The data set covers 8 point defects in crystals that contain tantalum. For each crystal it gives density of states near the Fermi level, outward shift of the neighbours and maximum shift of a host atom, calculated with r2SCAN using VASP 6.6.1.

```
crystal,crystal structure,defect,DOS within 0.4 eV of the Fermi level (states/eV per atom),mean outward shift of neighbours (Å),max. shift of a host atom (Å)
ZrTa2C3,P2/m,"Ta vacancy (site 3 of 3), cell of 23 atoms",0.21,0.1,0.108
TaWMo,I4mm,"Mo-on-W antisite, cell of 27 atoms",0.42,0.0,0.005
HfTaC2,R-3m,"Ta vacancy, cell of 27 atoms",0.20,0.1,0.115
Ta2NbC3,P-6m2,"Ta vacancy (site 1 of 3), cell of 35 atoms",0.30,0.1,0.124
TaV2,cubic Laves,"V vacancy, cell of 23 atoms",1.13,-0.1,0.164
ZrTa5C6,P-3m1,"C vacancy (site 3 of 3), cell of 35 atoms",0.28,0.1,0.123
TaS2,–,"S vacancy, sheet, cell of 35 atoms",0.29,0.5,0.474
TaMo,R-3m,"Mo vacancy (next to 6 Mo and 2 Ta), cell of 31 atoms",0.82,0.0,0.090
```

The density of states near the Fermi level ranges from 0.20 states/eV per atom for the Ta vacancy in HfTaC2 to 1.13 states/eV per atom for the V vacancy in TaV2. The densities of states near the Fermi level mostly run against the outward shifts of the neighbours. A crystal with a larger outward shift of the neighbours usually has a lower density of states near the Fermi level. The S vacancy in TaS2 and the Ta vacancy in HfTaC2 are one exception to this. The outward shift of the neighbours of the S vacancy in TaS2 is larger (0.5 Å against 0.1 Å). Its density of states near the Fermi level is higher (0.29 states/eV per atom against 0.20 states/eV per atom). The 4 crystals that contain carbon have a mean density of states near the Fermi level of 0.25 states/eV per atom. The others have a mean of 0.66 states/eV per atom.